Calculations with LDA in ABINIT 10.8.3 were carried out for 11 crystals that contain oxygen, and the resulting band gaps are tabulated below. The geometries were taken from an earlier relaxation carried out with PBE. No calculation is needed for the mean atomic mass, which is determined by the formula of each crystal.

| crystal | mean atomic mass (u) | band gap (eV) |
|---|---|---|
| Si2N2O (Cmc2_1) | 20.0 | 4.8 |
| Li4TiS3O (Cmc2_1) | 20.9 | 1.7 |
| TiSiO4 (Cmmm) | 23.3 | 1.0 |
| Mg2ZnO3 (P-3m1) | 27.0 | 2.9 |
| Sc2O3 (R-3c) | 27.6 | 4.1 |
| ZrGeO4 (P-4m2) | 38.0 | 0.8 |
| AlInCu2O4 (P2/m) | 41.6 | 0.9 |
| CsClO3 (R3m) | 43.3 | 5.2 |
| Zr3HfO8 (P-42m) | 48.3 | 4.0 |
| Hf2TiGeO8 (P1) | 50.5 | 3.0 |
| WO3 (P4/nmm) | 58.0 | 0.5 |

For the crystals listed here, the band gap cannot be predicted from the mean atomic mass in any clear way. The band gap ranges from 0.5 eV for WO3 to 5.2 eV for CsClO3.